## Defect formation energy and gap between filled and empty levels of selenium vacancies

We report here the defect formation energy and gap between filled and empty levels of 8 selenium vacancies, each calculated with PBE+D3(BJ) in GPAW.

| crystal | crystal structure | defect | defect formation energy (eV) | gap between filled and empty levels (eV) |
|---|---|---|---|---|
| Al8Se5S3 | P3m1 | Se vacancy (site 5 of 5), cell of 47 atoms | 2.984 | 1.0 |
| W3MoSe8 | P-6m2 | Se vacancy (site 4 of 4), cell of 35 atoms | 3.198 | 0.7 |
| Ga3InSe2S2 | P3m1 | Se vacancy (next to 3 In), cell of 31 atoms | 1.495 | 0.7 |
| Sb2TeSe2 | R3m | Se vacancy (6-fold site), cell of 34 atoms | 1.904 | 0.4 |
| WMo3Se4S4 | P3m1 | Se vacancy (site 3 of 4), cell of 35 atoms | 2.913 | 0.3 |
| Sb4Te3Se3 | Pm | Se vacancy (site 5 of 6), cell of 39 atoms | 1.605 | 0.2 |
| HfSe2 | CdI2 type | Se vacancy, −1.5% biaxial strain in the (0001) plane, cell of 26 atoms | 1.444 | 0.0 |
| TiSnSe4 | P3m1 | Se vacancy (site 2 of 4), cell of 23 atoms | 1.280 | 0.0 |

Of the crystals in the table, 3 contain sulfur. Their mean gap between filled and empty levels is 0.7 eV, whereas that of the others is 0.3 eV. There is a clear tendency for the gap between filled and empty levels to be larger in crystals whose defect formation energy is higher. For the Se vacancy in WMo3Se4S4 and the Se vacancy in Ga3InSe2S2, the trend does not hold: the defect formation energy is 2.913 eV for the Se vacancy in WMo3Se4S4 and 1.495 eV for the Se vacancy in Ga3InSe2S2, whereas the gap between filled and empty levels is 0.3 eV and 0.7 eV, respectively, so the gap between filled and empty levels of the Se vacancy in WMo3Se4S4 is smaller.

The defects are neutral, and their energies refer to atoms exchanged with the pure elements.